### Computed effective electron mass and band gap of crystals that contain sulfur

Calculations with PBEsol in CP2K gave the effective electron mass and band gap shown here. The table contains 9 crystals that contain sulfur. These calculations start from structures relaxed with r2SCAN. The mean atomic mass is not a result of the calculations. It follows from the formula.

```
crystal,electron mass (mₑ),band gap (eV),mean atomic mass (u)
LuScB2S6 (R-3),0.975,1.53,43.4
LaScB2S6 (R-3),0.893,1.81,39.8
Pb2SO5 (C2/m),0.554,3.01,65.8
Ag2SO4 (Fddd),0.460,1.06,44.5
Nb2S5 (Pbam),0.414,0.38,49.4
NaCuH2S2 (Pm),0.313,1.43,25.4
HgPb3S4 (P3m1),0.170,0.61,118.8
Zn8Se3S5 (P3m1),0.130,1.26,57.5
In4Te5S (Cm),0.099,0.44,112.9
```

A larger band gap tends to go with a larger effective electron mass. The rule does not hold for every pair. Against the trend, the effective electron mass of Zn8Se3S5 is smaller than that of Nb2S5, at 0.130 mₑ against 0.414 mₑ. This holds although the band gap of Zn8Se3S5 is larger, at 1.26 eV against 0.38 eV. LuScB2S6 has the largest effective electron mass, with 0.975 mₑ. In4Te5S has the smallest, with 0.099 mₑ. Band gaps from PBEsol are usually too small compared with measurement.